# Crystals of space group P4/mmm that contain oxygen: transverse speed of sound, elastic constant C11 and elastic constant C12

The transverse speed of sound, elastic constant C11 and elastic constant C12 of 13 crystals of space group P4/mmm that contain oxygen were calculated with PBE in the unnamed code, and the results are collected in the following table.

```json
[
  {"crystal": "BaHfAl2O6", "transverse speed of sound (km/s)": 4.038, "C11 (GPa)": 306.3, "C12 (GPa)": 162},
  {"crystal": "SrHfAl2O6", "transverse speed of sound (km/s)": 4.396, "C11 (GPa)": 341.8, "C12 (GPa)": 138},
  {"crystal": "CaHfAl2O6", "transverse speed of sound (km/s)": 4.624, "C11 (GPa)": 364.9, "C12 (GPa)": 122},
  {"crystal": "MgHfAl2O6", "transverse speed of sound (km/s)": 4.357, "C11 (GPa)": 385.9, "C12 (GPa)": 108},
  {"crystal": "LiTi2BiO6", "transverse speed of sound (km/s)": 3.591, "C11 (GPa)": 294.4, "C12 (GPa)": 100},
  {"crystal": "LaTi2AgO6", "transverse speed of sound (km/s)": 3.621, "C11 (GPa)": 311.8, "C12 (GPa)": 97},
  {"crystal": "SrCaNb2O6", "transverse speed of sound (km/s)": 3.784, "C11 (GPa)": 356.4, "C12 (GPa)": 85},
  {"crystal": "K2TaVO6", "transverse speed of sound (km/s)": 4.665, "C11 (GPa)": 372.2, "C12 (GPa)": 79},
  {"crystal": "BaSnTeO2", "transverse speed of sound (km/s)": 2.255, "C11 (GPa)": 117.4, "C12 (GPa)": 78},
  {"crystal": "SrCaSn2O6", "transverse speed of sound (km/s)": 3.855, "C11 (GPa)": 283.3, "C12 (GPa)": 78},
  {"crystal": "Ba2SrZr3O9", "transverse speed of sound (km/s)": 3.946, "C11 (GPa)": 297.0, "C12 (GPa)": 78},
  {"crystal": "KLaZr2O6", "transverse speed of sound (km/s)": 3.959, "C11 (GPa)": 285.2, "C12 (GPa)": 68},
  {"crystal": "K2TaBiO6", "transverse speed of sound (km/s)": 3.704, "C11 (GPa)": 301.6, "C12 (GPa)": 37}
]
```

Among these crystals, MgHfAl2O6 has the highest elastic constant C11 (385.9 GPa) and BaSnTeO2 the lowest elastic constant C11 (117.4 GPa). Transverse speed of sound and elastic constant C11 are positively correlated in this set: crystals whose transverse speed of sound is higher mostly have a higher elastic constant C11. This does not apply to every pair. KLaZr2O6 has a higher transverse speed of sound than LaTi2AgO6 (3.959 km/s and 3.621 km/s) and nevertheless a lower elastic constant C11 (285.2 GPa and 311.8 GPa). Averaged over the 3 crystals that contain barium, the elastic constant C11 is 240.2 GPa. For the remaining crystals the mean is 329.8 GPa. In the series MgHfAl2O6 385.9 GPa, CaHfAl2O6 364.9 GPa, SrHfAl2O6 341.8 GPa, BaHfAl2O6 306.3 GPa, in which a single element is replaced by those below it in the same group, the elastic constant C11 decreases at every step.